The following table holds calculated values of the Fermi velocity and mean nearest-neighbour distance for 10 crystals that contain bismuth. The calculations were done with PBE in Quantum ESPRESSO 7.5. No calculation was needed for the mean atomic mass, since it follows from the formula.

| crystal | mean Fermi velocity (×10⁵ m/s) | mean nearest-neighbour distance (Å) | mean atomic mass (u) |
|---|---|---|---|
| BiTe (rock salt) | 11.65 | 3.2464 | 168.3 |
| GaBi (R-3m) | 11.02 | 3.2572 | 139.4 |
| NaBi (P4/mmm) | 10.50 | 3.4220 | 116.0 |
| Cd2Bi (P6/mmm) | 8.65 | 3.0843 | 144.6 |
| Li2AgBi (Heusler) | 6.92 | 2.9114 | 82.7 |
| MgNiBi (half-Heusler) | 6.50 | 2.7165 | 97.3 |
| NiPdBi2 (P-3m1) | 6.42 | 2.7603 | 145.8 |
| ScBi (rock salt) | 6.09 | 3.0122 | 127.0 |
| NiBi (NiAs type) | 5.88 | 2.6849 | 133.8 |
| MgSnBi2 (R3m) | 4.04 | 2.9040 | 140.2 |

The mean nearest-neighbour distance ranges from 2.6849 Å for NiBi to 3.4220 Å for NaBi. The mean nearest-neighbour distance and the Fermi velocity broadly rise together: the crystals with a larger mean nearest-neighbour distance mostly have a higher Fermi velocity. This does not hold for NaBi and BiTe. The mean nearest-neighbour distance of NaBi is larger (3.4220 Å against 3.2464 Å), but its Fermi velocity is lower, at 10.50 ×10⁵ m/s against 11.65 ×10⁵ m/s.